Crystals of space group Pm that contain silicon compared by lattice parameter a and lattice parameter b

With LAK in VASP, we calculate the lattice parameter a and lattice parameter b of 9 crystals of space group Pm that contain silicon and list them below.

| crystal | a (Å) | b (Å) |
|---|---|---|
| Zr2Ni2Si3Ge | 6.08 | 3.01 |
| Zr3NbSi2Ge2 | 5.35 | 3.86 |
| TiPtSiGe | 5.61 | 3.64 |
| Hf2Ni2Si3Ge | 6.05 | 3.04 |
| ZrTi2Ni2Si3 | 4.69 | 3.71 |
| Ti2TaNi2Si3 | 4.50 | 3.51 |
| Ti2NbNi2Si3 | 4.52 | 3.55 |
| Si7Sn | 6.54 | 3.95 |
| CoNi2Si2Ge | 4.77 | 3.25 |

The lattice parameter a ranges from 4.50 Å for Ti2TaNi2Si3 to 6.54 Å for Si7Sn. The lattice parameter b does not follow the lattice parameter a in any clear way across these crystals.